### Volume per atom and elastic constant C44 of crystals that contain tin

The following table gathers the volume per atom and elastic constant C44 of 9 crystals that contain tin. All values come from calculations with PBE, carried out in VASP.

```
crystal             volume per atom (Å³)  C44 (GPa)
CsSnBr2Cl (P4/mmm)                  39.3       5.71
Sr6SnPbO2 (Fm-3m)                   28.0      37.94
SiSn (P-6m2)                        27.8      27.69
Na2LiSn (P6_3/mmc)                  27.5       9.39
ScSn3As4 (Pm-3m)                    23.7      26.31
GeSn4C3 (P-43m)                     19.4      67.36
Rb2Sn2O5 (P4/mmm)                   17.0      31.04
ZrSnPb2O6 (P4/mmm)                  14.4      69.66
MgZnSn2O6 (R3)                      11.8      42.70
```

Of the crystals in the table, ZrSnPb2O6 has the highest elastic constant C44, 69.66 GPa, and CsSnBr2Cl the lowest, 5.71 GPa. We can see a general tendency here: where the elastic constant C44 is higher, the volume per atom is mostly smaller. Looking closely, Sr6SnPbO2 and ScSn3As4 do not fit the pattern. The elastic constant C44 is 37.94 GPa for Sr6SnPbO2 and 26.31 GPa for ScSn3As4, while the volume per atom is 28.0 Å³ for Sr6SnPbO2 and 23.7 Å³ for ScSn3As4, so the volume per atom of Sr6SnPbO2 is larger.